## Films with (010) faces that contain nickel: maximum atomic spin moment and work function

The maximum atomic spin moment and work function of 7 films with (010) faces that contain nickel are given in the table. All of them were obtained from calculations with PBE in VASP 6.6.1.

```
crystal,crystal structure,film,max. spin moment of an atom (μB),work function (eV)
Al3CoNi2(010),Cmmm,12.3 Å,0.000,4.84
CoNi3Pd2(010),Amm2,3.7 Å,2.055,4.90
Fe3Co2Ni(010),Cmmm,17.5 Å,2.932,4.70
Ti3Ni2Mo5(010),–,"12 Å, Ni at the surface",0.298,4.19
FeNi(010),Cmmm,16.1 Å,2.938,4.57
CoNiCu(010),Imm2,7.2 Å,1.855,4.72
VNi2(010),Immm,3.6 Å,1.123,4.66
```

The work function does not follow the maximum atomic spin moment in any obvious way in this set. The maximum atomic spin moment is largest for FeNi(010) (2.938 μB) and smallest for Al3CoNi2(010) (0.000 μB).